The table lists the maximum atomic spin moment, gap between filled and empty levels and maximum shift of a host atom of 9 point defects in crystals that contain selenium. All values were calculated with PBE in GPAW.

<table>
<tr><th>crystal</th><th>crystal structure</th><th>defect</th><th>max. spin moment of an atom (μB)</th><th>gap between filled and empty levels (eV)</th><th>max. shift of a host atom (Å)</th></tr>
<tr><td>PbSe</td><td>rock salt</td><td>Se-on-Pb antisite, cell of 32 atoms</td><td>0.0</td><td>0.0</td><td>0.043</td></tr>
<tr><td>GeSb2Te2Se2</td><td>–</td><td>Ge-on-Sb antisite (next to 6 Te), sheet, cell of 28 atoms</td><td>0.1</td><td>0.0</td><td>0.258</td></tr>
<tr><td>Ga2TeSe</td><td>–</td><td>Ga-on-Se antisite, sheet, cell of 36 atoms</td><td>0.1</td><td>0.0</td><td>0.164</td></tr>
<tr><td>Ga2SeS</td><td>–</td><td>Ga vacancy (next to 1 Ga and 3 Se), sheet, cell of 35 atoms</td><td>0.1</td><td>0.1</td><td>1.440</td></tr>
<tr><td>TaCu3Se4</td><td>P-43m</td><td>Cu-on-Ta antisite, cell of 32 atoms</td><td>0.2</td><td>0.0</td><td>0.060</td></tr>
<tr><td>Zn2SeS</td><td>R3m</td><td>Zn-on-S antisite, cell of 28 atoms</td><td>0.2</td><td>0.2</td><td>0.233</td></tr>
<tr><td>NbTl3Se2S2</td><td>Fmm2</td><td>S vacancy, cell of 31 atoms</td><td>1.0</td><td>0.3</td><td>0.399</td></tr>
<tr><td>Sc2MnSe4</td><td>spinel</td><td>Sc vacancy, cell of 27 atoms</td><td>4.0</td><td>0.0</td><td>0.109</td></tr>
<tr><td>MnSe</td><td>R-3m</td><td>Mn-on-Se antisite, cell of 28 atoms</td><td>4.0</td><td>0.2</td><td>1.207</td></tr>
</table>

The maximum shift of a host atom and the gap between filled and empty levels tend to rise together. The Ga vacancy in Ga2SeS and the S vacancy in NbTl3Se2S2 go against this tendency. The maximum shift of a host atom of the Ga vacancy in Ga2SeS is larger (1.440 Å against 0.399 Å), yet its gap between filled and empty levels is smaller (0.1 eV against 0.3 eV). The maximum shift of a host atom ranges from 0.043 Å for the Se-on-Pb antisite in PbSe to 1.440 Å for the Ga vacancy in Ga2SeS.